### A look at mean nearest-neighbour distance and density across crystals that contain sulfur

We calculated mean nearest-neighbour distance and density for 11 crystals that contain sulfur with rVV10, using the unnamed code, and put the results in the table below. Just to be clear, the mean atomic mass comes from the formula, not from the calculations.

| crystal | structure | mean atomic mass (u) | mean nearest-neighbour distance (Å) | density (g/cm³) |
|---|---|---|---|---|
| ReWTeS3 | P2_1/m | 98.97 | 2.47 | 7.988 |
| Tl8WSe6S | P3m1 | 145.30 | 2.77 | 7.768 |
| PdSeS | P3m1 | 72.48 | 2.50 | 6.167 |
| TiMo3Te4S4 | P3m1 | 81.20 | 2.59 | 6.020 |
| HfS3 | P2_1/m | 68.67 | 2.36 | 5.425 |
| Sn2Te2SeS | Cm | 100.61 | 2.70 | 5.322 |
| ScGeSnSbS5 | P3m1 | 57.60 | 2.70 | 4.115 |
| VNiP2S6 | C2 | 36.39 | 2.16 | 3.126 |
| HC5SIO | P2_1/c | 26.22 | 1.41 | 2.738 |
| H2C7S6 | P-1 | 18.56 | 1.45 | 2.034 |
| H2C9S2N2Cl2 | P-1 | 16.07 | 1.38 | 1.992 |

In most cases, a crystal with a larger mean nearest-neighbour distance also has a higher mean atomic mass. ScGeSnSbS5 and ReWTeS3 don't follow the trend. The mean nearest-neighbour distance of ScGeSnSbS5 is 2.70 Å, that of ReWTeS3 2.47 Å, yet ScGeSnSbS5 has the lower mean atomic mass: 57.60 u against 98.97 u.